Computed longitudinal speed of sound and elastic constant C33 for a set of crystals that contain ruthenium

Every value in the table below is a calculated one: the unnamed code was used with PBEsol to obtain the longitudinal speed of sound and elastic constant C33 of 19 crystals that contain ruthenium.

| crystal | longitudinal speed of sound (km/s) | C33 (GPa) |
|---|---|---|
| CuRu5 (P-6m2) | 6.5 | 521.8 |
| TiRuWC (P6_3mc) | 5.8 | 508.5 |
| Ru8W (I4/mmm) | 6.6 | 499.8 |
| NbVRuC (P-6m2) | 6.5 | 481.5 |
| AlNiRu (P3m1) | 6.4 | 440.5 |
| CoRuMo2 (P4/mmm) | 6.5 | 434.8 |
| ZrNbRuC (P-6m2) | 6.3 | 416.3 |
| Ru4Si3C (R3) | 6.6 | 411.1 |
| NbAl2Ru3 (P-3m1) | 6.6 | 383.9 |
| Ta2AlRu3 (P4/mmm) | 5.4 | 383.1 |
| Ru4SiGe3 (R3) | 5.8 | 377.9 |
| LaRu3B2 (P6/mmm) | 6.2 | 368.9 |
| TiPtRuSi2 (I-4m2) | 5.7 | 351.2 |
| Al5CoRu4 (P4/mmm) | 6.9 | 336.0 |
| Ba2TiRuO6 (P4/mmm) | 6.8 | 329.2 |
| RuGe2 (I4/mcm) | 5.6 | 304.2 |
| NiAgRu2 (I4/mmm) | 5.5 | 293.5 |
| NiRuSi4 (P4/mmm) | 6.6 | 228.6 |
| Sc3AuRu2 (P4/mmm) | 5.0 | 200.8 |

There is no obvious tendency connecting longitudinal speed of sound and elastic constant C33 in this table, so one cannot be used to guess the other. The longitudinal speed of sound is highest for Al5CoRu4 (6.9 km/s) and lowest for Sc3AuRu2 (5.0 km/s).

Calculations of this kind do not tell us whether all of these crystals can actually be made, and some of them exist only on paper.